Computed band gaps of selected crystals that contain sodium

Below are the band gaps of 7 crystals that contain sodium. The values are results of RPBE calculations carried out with SIESTA. All structures used here had previously been relaxed with LDA. Unlike the other columns, the mean atomic mass is not calculated but taken from the formula.

| crystal | structure | band gap (eV) | mean atomic mass (u) |
|---|---|---|---|
| Na4Ag4TeSe2S | I4mm | 0.508 | 70.1 |
| NaAg2SbS4 | I-42m | 0.887 | 61.1 |
| NaNbAg2S4 | I-42m | 0.819 | 57.5 |
| NaAg2AsS4 | I-42m | 1.141 | 55.2 |
| NaAg2PS4 | I-42m | 2.073 | 49.7 |
| NaNbO3 | P4/mbm | 1.684 | 32.8 |
| NaNbO3 | Pna2_1 | 2.339 | 32.8 |

The mean atomic mass and the band gap tend to change in opposite directions: crystals with a higher mean atomic mass mostly have a smaller band gap. One exception is NaAg2SbS4. Its mean atomic mass is higher than that of NaNbAg2S4 (61.1 u against 57.5 u), but its band gap, 0.887 eV, is larger than that of NaNbAg2S4, 0.819 eV. In the series NaAg2PS4 2.073 eV, NaAg2AsS4 1.141 eV, NaAg2SbS4 0.887 eV, one element is replaced by the next one down its group, and the band gap decreases at every step.

Calculations with RPBE usually underestimate band gaps compared with measured values. Whether all of these crystals can actually be made is not shown by such calculations. Several exist only on paper.